**Calculated density, formation energy and volume per atom for crystals of four elements**

We calculated the density, formation energy and volume per atom of 10 crystals of four elements with PBE in VASP, and the table collects the results. The mean atomic mass is not a result of the calculations. It follows from the formula.

| crystal | structure | density (g/cm³) | formation energy (eV/atom) | mean atomic mass (u) | volume per atom (Å³) |
|---|---|---|---|---|---|
| Mg4CuBi2Sb3 | Pm | 5.23 | -0.0644 | 94 | 29.97 |
| Sc2GeTe3Se | Imm2 | 5.28 | -0.8857 | 89 | 28.05 |
| Zn2Cd2HgSe5 | P3m1 | 5.74 | -0.5405 | 95 | 27.49 |
| Ba2TaPS6 | R-3 | 4.87 | -1.0928 | 68 | 23.14 |
| NbInAg2O5 | P4mm | 6.20 | -1.2522 | 56 | 14.99 |
| Nb2BiSbO10 | Pm | 5.55 | -1.7893 | 48 | 14.45 |
| Co2NiPdAs2 | P-62m | 9.12 | -0.1020 | 72 | 13.14 |
| NaNb2AlO6 | P4/mmm | 4.32 | -2.1948 | 33 | 12.75 |
| LuYSc2O6 | R32 | 5.90 | -3.4240 | 45 | 12.67 |
| Al3InB2N6 | P1 | 4.07 | -0.8681 | 25 | 10.25 |

The volume per atom and the mean atomic mass tend to rise together: a larger volume per atom usually means a higher mean atomic mass. For NbInAg2O5 and Co2NiPdAs2, the volume per atom is 14.99 Å³ and 13.14 Å³, and the mean atomic mass is 56 u and 72 u. Here the crystal with the larger volume per atom has the lower mean atomic mass, against the tendency. Of all entries, Mg4CuBi2Sb3 has the largest volume per atom (29.97 Å³) and Al3InB2N6 has the smallest (10.25 Å³). Averaged over the 4 crystals that contain oxygen, the volume per atom is 13.71 Å³. For the remaining crystals the mean is 22.01 Å³.